# Density, band gap and formation energy across crystals of space group I-4m2 that contain arsenic

For 13 crystals of space group I-4m2 that contain arsenic, the density, band gap and formation energy given here were computed with r2SCAN, using VASP.

| crystal | density (g/cm³) | band gap (eV) | formation energy (eV/atom) |
|---|---|---|---|
| SrMnAgAs2 | 5.978 | 0.000 | −0.687 |
| SrMnNiAs2 | 5.880 | 0.000 | −0.792 |
| In2BSb2As | 5.751 | 0.000 | 0.094 |
| In2BSbAs2 | 5.672 | 0.000 | 0.137 |
| In2CuAsSe2 | 5.620 | 0.000 | −0.495 |
| GaB2SbAs2 | 5.550 | 0.383 | 0.064 |
| In5SbAs4 | 5.550 | 0.000 | −0.348 |
| Ga3As2N5 | 5.466 | 0.000 | 0.211 |
| Ga2InAsP2 | 4.742 | 1.170 | −0.431 |
| RbCd2AsSe | 4.557 | 0.000 | −0.567 |
| Al2AgAsSe2 | 4.541 | 1.413 | −0.680 |
| Sc2AsPO8 | 4.039 | 4.888 | −2.854 |
| AlB2AsP2 | 3.400 | 0.905 | −0.259 |

On the whole, the density runs against the band gap. Where the band gap is larger, the density is usually lower. Compare GaB2SbAs2 with RbCd2AsSe. The former has the larger band gap, 0.383 eV against 0.000 eV, but its density is higher, 5.550 g/cm³ against 4.557 g/cm³. Of the crystals in the table, SrMnAgAs2 has the highest density, at 5.978 g/cm³, and AlB2AsP2 has the lowest, at 3.400 g/cm³. Averaged over the 3 crystals that contain phosphorus, the density is 4.060 g/cm³, against 5.457 g/cm³ for the rest.